Films that contain hafnium: surface energy, work function and density of states near the Fermi level

Each row gives the calculated surface energy, work function and density of states near the Fermi level of one of 6 films that contain hafnium (PBEsol, GPAW 26.7.0).

```
crystal,crystal structure,film,surface energy (J/m²),work function (eV),DOS within 0.2 eV of the Fermi level (states/eV per atom)
HfC(001),rock salt,11.6 Å,1.972,4.26,0.1
HfGeTe(100),P4/nmm,7.7 Å,1.333,4.41,0.3
Hf4CN2(100),I-4m2,9.0 Å,1.763,3.06,0.5
ZrHfN2(010),C2/m,4.8 Å,3.075,3.47,0.6
Hf4CN(010),Cmmm,11.3 Å,2.361,3.47,0.7
HfNi2Si2(100),I4/mmm,5.6 Å,2.495,4.67,0.8
```

In most pairs of crystals, the one with the higher surface energy also has the higher density of states near the Fermi level. Compare HfC(001) and HfGeTe(100): the surface energy is 1.972 J/m² against 1.333 J/m², so higher for HfC(001), but the density of states near the Fermi level of HfC(001), 0.1 states/eV per atom, is lower than the 0.3 states/eV per atom of HfGeTe(100).